Formation energy and volume per atom for crystals that contain silicon

Below are the formation energy and volume per atom of 12 crystals that contain silicon. These were computed, not measured. We used PET-OMAD-S as run in UPET. The mean atomic mass came from the formula alone, not from the calculations.

```
crystal       structure  formation energy (eV/atom)  volume per atom (Å³)  mean atomic mass (u)
Mg4HfSi2SnN8         P1                       -1.09                 12.12                 35.17
ZrSi2N4             R3m                       -1.05                 10.23                 29.06
ZrSi2N4            Imma                       -1.00                 10.09                 29.06
NbMoSi4            Cmme                       -0.57                 13.84                 50.20
TiSiGeC            P3m1                       -0.01                 15.78                 40.15
Si3Ge                R3                        0.01                 20.59                 39.22
ZrNb3Si2C6         P3m1                        0.03                 13.12                 41.51
Al7Si            P4/mmm                        0.04                 15.82                 27.12
Si4Ge3Sn          P-43m                        0.07                 22.56                 56.12
Si8GeSn3             Cm                        0.11                 23.41                 54.45
Si2Sn            I4/mmm                        0.31                 18.80                 58.29
Si3Ge2SnC2         Amm2                        0.38                 16.37                 46.53
```

- A larger volume per atom generally went with a higher formation energy. This was a tendency, not a strict rule.
- Si4Ge3Sn went against this. Its volume per atom was larger than that of Si3Ge2SnC2 (22.56 Å³ against 16.37 Å³). Yet its formation energy was lower: 0.07 eV/atom against 0.38 eV/atom.
- The formation energy was highest for Si3Ge2SnC2 (0.38 eV/atom) and lowest for Mg4HfSi2SnN8 (-1.09 eV/atom).
- Among the crystals that contain nitrogen, 3 in all, the formation energy averaged -1.05 eV/atom. The remaining crystals averaged 0.04 eV/atom.